This table gives calculated values of mean nearest-neighbour distance, shear modulus, band gap and bulk modulus for 18 crystals that contain oxygen. The calculations were done with r2SCAN+rVV10 in the unnamed code.

| crystal | mean nearest-neighbour distance (Å) | shear modulus (GPa) | band gap (eV) | bulk modulus (GPa) |
|---|---|---|---|---|
| PtSO (P3m1) | 2.204 | 54 | 0.830 | 84 |
| MgZnCd2S2O2 (Amm2) | 2.114 | 16 | 1.615 | 80 |
| PbTiO3 (cubic perovskite) | 2.125 | 106 | 1.900 | 198 |
| SrTiO3 (cubic perovskite) | 2.110 | 125 | 2.272 | 194 |
| MoO3 (Pnma) | 1.755 | 49 | 2.317 | 61 |
| MoO3 (P2_1/m) | 1.755 | 49 | 2.330 | 61 |
| CaTiO3 (cubic perovskite) | 2.081 | 119 | 2.333 | 199 |
| ZrSi3O8 (Cmmm) | 1.808 | 164 | 3.518 | 279 |
| ScInO3 (R-3) | 2.073 | 78 | 3.902 | 187 |
| LaYI2O2 (Imma) | 2.646 | 23 | 4.025 | 34 |
| CdSO4 (Pmn2_1) | 1.605 | 31 | 4.029 | 80 |
| SrSeO3 (P2_1/m) | 1.882 | 33 | 4.171 | 63 |
| La2Zr2O7 (Fd-3m) | 2.165 | 90 | 4.510 | 174 |
| PbSO4 (Pmn2_1) | 1.632 | 16 | 4.676 | 53 |
| CO2 (P4_2/mnm) | 1.161 | 5 | 7.193 | 11 |
| CO2 (rutile) | 1.161 | 5 | 7.194 | 11 |
| CO2 (Cmce) | 1.161 | 6 | 7.232 | 12 |
| CO2 (Pa-3) | 1.160 | 6 | 7.510 | 13 |

As a rule, crystals with a higher bulk modulus also have a higher shear modulus, though there are exceptions. Compared with MoO3 (Pnma), MgZnCd2S2O2 has the higher bulk modulus (80 GPa against 61 GPa), yet its shear modulus of 16 GPa is lower than the 49 GPa of MoO3 (Pnma).

The same thing happens with CdSO4 and MoO3 (P2_1/m). Although CdSO4 has a higher bulk modulus than MoO3 (P2_1/m) (80 GPa versus 61 GPa), its shear modulus is lower (31 GPa versus 49 GPa). Among the crystals in the table, 3 contain titanium. Their mean shear modulus is 117 GPa, whereas the mean for the others is 42 GPa.